# Crystals that contain tantalum, with calculated maximum zone-centre phonon frequency without LO shift, density, elastic constant C33 and Young's modulus

The table lists maximum zone-centre phonon frequency without LO shift, density, elastic constant C33 and Young's modulus for 6 crystals that contain tantalum. All values were calculated with PET-OMat-S in UPET.

```
crystal,structure,"max. phonon at Γ, no LO shift (cm⁻¹)",density (g/cm³),C33 (GPa),Young's modulus (GPa)
TaAl2Ni,I4/mmm,313.61,8.2,152.1,77.31
Ta3Co3RuGe,R3,198.36,12.6,226.9,99.15
Ta8Pt,I4/mmm,170.17,17.0,255.8,157.41
Ta2PdO6,P4_2/mnm,845.31,8.4,316.1,187.74
TaNb3Co12,P4/mmm,247.61,10.0,299.3,283.26
Ta4NbC5,R-3m,638.26,12.9,493.1,441.58
```

A higher Young's modulus mostly goes with a higher elastic constant C33 in this table. TaNb3Co12 goes against this: its Young's modulus is higher than that of Ta2PdO6 (283.26 GPa against 187.74 GPa), yet its elastic constant C33 is lower (299.3 GPa against 316.1 GPa).